**Minimum direct gaps computed for a set of crystals that contain iodine**

The table lists minimum direct gaps for 10 crystals that contain iodine, calculated with PBE0 in VASP. Structural relaxation was carried out in advance with PBE, and the values were calculated for those structures. The mean atomic mass in the table comes from the formula of each crystal rather than from the calculations.

| crystal | mean atomic mass (u) | minimum direct gap (eV) |
|---|---|---|
| BaI2 (Pnma) | 130.4 | 5.176 |
| RbIO4 (F-43m) | 46.1 | 4.610 |
| KIO4 (F-43m) | 38.3 | 4.515 |
| KTlI2 (P-3m1) | 124.3 | 4.446 |
| PbIF (P4/nmm) | 117.7 | 3.916 |
| SrPbPI (Pmm2) | 113.2 | 2.382 |
| BaPbPI (Pmm2) | 125.6 | 2.130 |
| Cs2Au2IBr5 (Fmm2) | 118.6 | 1.696 |
| Cs2Cu2IBr5 (Fmm2) | 91.9 | 1.087 |
| Na4IN (P-6m2) | 38.8 | 0.617 |

No clear connection between minimum direct gap and mean atomic mass can be seen among these crystals.